**Calculated mean nearest-neighbour distance, entropy at 298 K and linear thermal expansion coefficient at 300 K for crystals that contain antimony**

We have now calculated the mean nearest-neighbour distance, entropy at 298 K and linear thermal expansion coefficient at 300 K for 14 crystals that contain antimony, using PET-OMAD-S in UPET, and the results are collected in the table.

| crystal | mean nearest-neighbour distance (Å) | entropy at 298 K (J/(K·mol of atoms)) | linear thermal expansion at 300 K (×10⁻⁶/K) |
|---|---|---|---|
| B4SbP3 (P-43m) | 2.014 | 13.33 | 3 |
| AlGaSbP (P3m1) | 2.435 | 30.80 | 5 |
| TiNiSb (half-Heusler) | 2.542 | 32.84 | 12 |
| TaRuSb (half-Heusler) | 2.652 | 34.19 | 5 |
| Ga4SbAs3 (P3m1) | 2.477 | 35.55 | 6 |
| Ga2SbAs (P3m1) | 2.508 | 36.92 | 8 |
| Ba2Mg4Sb3As (Cm) | 2.915 | 38.67 | 14 |
| In3SbAsP (Cm) | 2.610 | 39.21 | 5 |
| GaSb (wurtzite) | 2.643 | 39.55 | 7 |
| Mg4Ag3AuSb4 (P-43m) | 2.777 | 40.55 | 18 |
| AlIn3Sb4 (P-4m2) | 2.765 | 41.50 | 4 |
| GaIn2Sb3 (P3m1) | 2.734 | 42.55 | 10 |
| In2SbAs (P3m1) | 2.689 | 42.69 | 4 |
| InSb (wurtzite) | 2.820 | 44.92 | -1 |

The mean nearest-neighbour distance ranges from 2.014 Å for B4SbP3 up to 2.915 Å for Ba2Mg4Sb3As. On the whole, the mean nearest-neighbour distance follows the entropy at 298 K upward, although some crystals may not fit the trend. A case that breaks the pattern is In2SbAs next to Ba2Mg4Sb3As. Its entropy at 298 K is higher, 42.69 J/(K·mol of atoms) compared with 38.67 J/(K·mol of atoms), and still its mean nearest-neighbour distance is smaller, 2.689 Å compared with 2.915 Å.